# Minimum direct gaps of crystals that contain oxygen, calculated values

For this sheet I ran MS2 calculations in GPAW on 10 crystals that contain oxygen. The table gives the resulting minimum direct gaps. The geometries come from a prior relaxation with LDA. Unlike the other columns, the mean atomic mass comes from the formula and not from any calculation. Calculations of this kind do not show whether all of these crystals can be made, and some exist only on paper.

```
crystal    structure  minimum direct gap (eV)  mean atomic mass (u)
RbLaO2          R-3m                    3.579                    64
Ta2O5           C2/m                    2.342                    63
KLaHf2O6        Pmm2                    4.013                    63
LiLa4CuO8       Cmmm                    1.437                    54
HfGeO4          Cmmm                    2.052                    53
KLaO2           R-3m                    3.982                    53
NaLaO2          R-3m                    4.720                    48
Ga3InO6           R3                    2.724                    42
KLaTi2O6      P4/mmm                    2.532                    37
KNbO3           P4mm                    2.750                    36
```

Sorting the crystals by mean atomic mass does not bring their minimum direct gap into any recognisable order.